The numbers below are calculated, not measured: formation energy and density of states near the Fermi level for 17 crystals that contain cobalt, obtained with PBEsol in the unnamed code.

<table>
<tr><th>crystal</th><th>formation energy (eV/atom)</th><th>DOS within 0.2 eV of the Fermi level (states/eV per atom)</th></tr>
<tr><td>CoSi2 (fluorite)</td><td>-0.58</td><td>0.3</td></tr>
<tr><td>Al5Co2NiIr2 (P2/m)</td><td>-0.74</td><td>0.4</td></tr>
<tr><td>CoGe2 (fluorite)</td><td>-0.21</td><td>0.4</td></tr>
<tr><td>LaCoO3 (R-3c)</td><td>-2.32</td><td>0.5</td></tr>
<tr><td>Al4CoNiRu2 (I4/mmm)</td><td>-0.65</td><td>0.5</td></tr>
<tr><td>FeCo3B4 (Pm)</td><td>-0.46</td><td>0.5</td></tr>
<tr><td>TiAl4Co (Amm2)</td><td>-0.35</td><td>0.6</td></tr>
<tr><td>AlCoCu (Imma)</td><td>-0.09</td><td>0.6</td></tr>
<tr><td>Al2Co (antifluorite)</td><td>-0.28</td><td>0.6</td></tr>
<tr><td>Co3InN (Pm-3m)</td><td>-0.13</td><td>0.7</td></tr>
<tr><td>Fe3Co2 (I4/mmm)</td><td>-0.02</td><td>0.7</td></tr>
<tr><td>CdCoO2 (P4/nmm)</td><td>-0.71</td><td>0.8</td></tr>
<tr><td>FeCo (CsCl type)</td><td>-0.03</td><td>0.8</td></tr>
<tr><td>CoCu (CsCl type)</td><td>0.27</td><td>0.8</td></tr>
<tr><td>AlCoCuRu (P4mm)</td><td>-0.07</td><td>1.2</td></tr>
<tr><td>CoIr2Ru (Cm)</td><td>0.03</td><td>1.2</td></tr>
<tr><td>CoW (CsCl type)</td><td>0.31</td><td>1.8</td></tr>
</table>

As a rough rule, crystals with a higher density of states near the Fermi level here also tend to have a higher formation energy, though not in every case. Compare CdCoO2 with CoGe2. Although CdCoO2 has the higher density of states near the Fermi level, 0.8 states/eV per atom against 0.4 states/eV per atom, its formation energy of -0.71 eV/atom is lower than that of CoGe2, -0.21 eV/atom.